For 16 crystals that contain copper, the mean nearest-neighbour distance, Poisson's ratio, shear modulus and density were calculated with MACE-MPA-0, using MACE, and are given in the following table.

| crystal | mean nearest-neighbour distance (Å) | Poisson's ratio | shear modulus (GPa) | density (g/cm³) |
|---|---|---|---|---|
| Co5Cu (Cm) | 2.4609 | 0.3024 | 82 | 9.0 |
| Mg2Co3Cu3C2 (P-4m2) | 2.0645 | 0.3341 | 60 | 6.5 |
| Cu3Pd (Cu3Au type) | 2.6336 | 0.3257 | 56 | 9.5 |
| CaCu3Os4O12 (Im-3) | 2.0230 | 0.3853 | 54 | 9.2 |
| CoCu2Ag2Rh3 (P1) | 2.5839 | 0.3422 | 52 | 10.3 |
| MnCu3 (Pmmm) | 2.5808 | 0.3359 | 46 | 8.1 |
| AlInCu2O4 (P-3m1) | 1.9173 | 0.3519 | 43 | 5.6 |
| Li4FeCuO4 (P2/m) | 2.0025 | 0.2648 | 42 | 3.5 |
| CdCuO2 (P4/mmm) | 2.0913 | 0.3748 | 39 | 7.2 |
| AlNiCu2 (F-43m) | 2.5005 | 0.3839 | 36 | 7.3 |
| MgZn4CuO6 (P3m1) | 1.9892 | 0.3755 | 34 | 5.0 |
| CdCu2SnO4 (P-3m1) | 1.9254 | 0.3835 | 25 | 5.9 |
| Cu2HgGeS4 (P1) | 2.3004 | 0.3420 | 15 | 5.3 |
| Cu4Te2SeS (P3m1) | 2.3943 | 0.4002 | 12 | 5.7 |
| LiCu7O4 (C2/m) | 1.8514 | 0.4442 | 12 | 5.5 |
| Sc3CuTeSeS3 (P-6) | 2.3970 | 0.4387 | 5 | 3.0 |

The Poisson's ratio ranges from 0.2648 for Li4FeCuO4 to 0.4442 for LiCu7O4. A higher shear modulus goes, as a rule, with a lower Poisson's ratio. The tendency does not hold for CaCu3Os4O12 and Cu2HgGeS4. With a shear modulus of 54 GPa, CaCu3Os4O12 exceeds Cu2HgGeS4 (15 GPa), but the Poisson's ratio of CaCu3Os4O12, 0.3853, is higher than that of Cu2HgGeS4, 0.3420. The 3 crystals that contain cobalt have a mean Poisson's ratio of 0.3262. For the remaining crystals the mean is 0.3697.